Crystals that contain oxygen compared by minimum direct gap, effective electron mass and maximum zone-centre phonon frequency without LO shift

The table lists minimum direct gap, effective electron mass and maximum zone-centre phonon frequency without LO shift for 19 crystals that contain oxygen. All values were calculated with PBEsol in the unnamed code.

| crystal | structure | minimum direct gap (eV) | electron mass (mₑ) | max. phonon at Γ, no LO shift (cm⁻¹) |
|---|---|---|---|---|
| SiPb6O8 | F-43m | 2.3 | 0.435 | 813.32 |
| ScZrTaO6 | P4_2nm | 3.4 | 1.375 | 816.68 |
| Ba2Al3InO8 | P3 | 3.0 | 0.460 | 949.22 |
| ZrTiGe2O6 | I4mm | 2.6 | 0.428 | 842.58 |
| Ca2ZrGeO6 | Amm2 | 3.2 | 0.424 | 813.20 |
| LaBiO4 | C2/c | 1.0 | 0.369 | 604.82 |
| MgZnCd2O4 | Amm2 | 0.4 | 0.101 | 513.92 |
| LaBi2ClO4 | P4/mmm | 1.5 | 0.267 | 505.35 |
| Mg4SiGeO8 | F-43m | 3.9 | 0.357 | 778.56 |
| KTl2AsO4 | I-42m | 0.9 | 0.507 | 747.15 |
| LaNbPb2O6 | Fm-3m | 1.6 | 0.279 | 828.10 |
| LuSbO4 | I4_1/a | 2.3 | 0.331 | 711.47 |
| KNbWO6 | Imma | 3.0 | 0.766 | 943.39 |
| LuScNb2O8 | I-4m2 | 3.6 | 1.028 | 923.39 |
| CsKNb2O6 | R3m | 2.6 | 1.170 | 842.25 |
| Mg2ZrTiO6 | I4mm | 3.0 | 0.507 | 835.10 |
| Ga2CdO4 | I-4 | 1.8 | 0.255 | 715.77 |
| Ca2LaNbO6 | Fm-3m | 3.0 | 0.572 | 855.38 |
| Ba3HfTi2O9 | Cmmm | 2.2 | 0.632 | 754.89 |

The minimum direct gap of Mg4SiGeO8 is the largest here, at 3.9 eV. That of MgZnCd2O4 is the smallest, at 0.4 eV. Crystals with a larger minimum direct gap tend to have a higher maximum zone-centre phonon frequency without LO shift. Mg4SiGeO8 and ZrTiGe2O6 go against this. Mg4SiGeO8 has the larger minimum direct gap (3.9 eV against 2.6 eV) but the lower maximum zone-centre phonon frequency without LO shift (778.56 cm⁻¹ against 842.58 cm⁻¹). The crystals that contain germanium, 3 of them, have a mean minimum direct gap of 3.2 eV. For those that do not, it is 2.2 eV.